**Band gaps of crystals of space group Fmm2 that contain nitrogen, calculated values**

This entry collects the band gaps of 9 crystals of space group Fmm2 that contain nitrogen. The values are results of r2SCAN+rVV10 calculations performed with VASP. All structures used here were first relaxed with rev-vdW-DF2. Unlike the other columns, the mean atomic mass requires no calculation, being fixed by the formula.

| crystal | mean atomic mass (u) | band gap (eV) |
|---|---|---|
| ScB2N3 | 18 | 0.0 |
| Sc2B3N5 | 19 | 0.9 |
| B2SbN3 | 31 | 0.0 |
| InB2N3 | 30 | 0.0 |
| In2B3N5 | 33 | 2.2 |
| BN | 12 | 3.9 |
| AlB2N3 | 15 | 2.6 |
| Al2B3N5 | 16 | 3.0 |
| B3Sb2N5 | 35 | 0.0 |

Taken as a whole, the table shows a smaller band gap for crystals whose mean atomic mass is higher. An exception is found in In2B3N5 and ScB2N3. The mean atomic mass of In2B3N5 is higher (33 u against 18 u), but its band gap, at 2.2 eV, is larger than that of ScB2N3, at 0.0 eV.